We calculated the mean nearest-neighbour distance and surface energy of 10 films with (110) faces that contain cobalt with EAM, using LAMMPS 22 Jul 2025. The results are listed below.

| crystal | crystal structure | film | mean nearest-neighbour distance (Å) | surface energy (J/m²) |
|---|---|---|---|---|
| CoPt(110) | P4/mmm | 11.3 Å | 2.59 | 2.555 |
| FeCoPt2(110) | Pmmm | 6.6 Å | 2.55 | 2.452 |
| Ta8Co(110) | I4/mmm | 6.8 Å | 2.73 | 2.060 |
| CoNiPt(110) | I4mm | 7.4 Å | 2.49 | 2.417 |
| CoAg(110) | P4/nmm | 3.9 Å | 2.50 | 1.366 |
| Fe2CoNi(110) | P4/mmm | 5.4 Å | 2.49 | 1.761 |
| CoNiPd(110) | I4mm | 3.7 Å | 2.48 | 1.818 |
| AlCo(110) | CsCl type | 7.9 Å | 2.40 | 2.840 |
| FeCoPd2(110) | Pmmm | 8.8 Å | 2.59 | 1.624 |
| FeCo2Pt3(110) | P4/mmm | 3.8 Å | 2.55 | 2.692 |

The mean nearest-neighbour distance does not follow the surface energy in any clear way here. Of all entries, AlCo(110) has the highest surface energy (2.840 J/m²) and CoAg(110) the lowest surface energy (1.366 J/m²). The 4 crystals that contain platinum have a mean surface energy of 2.529 J/m², the others a mean of 1.911 J/m².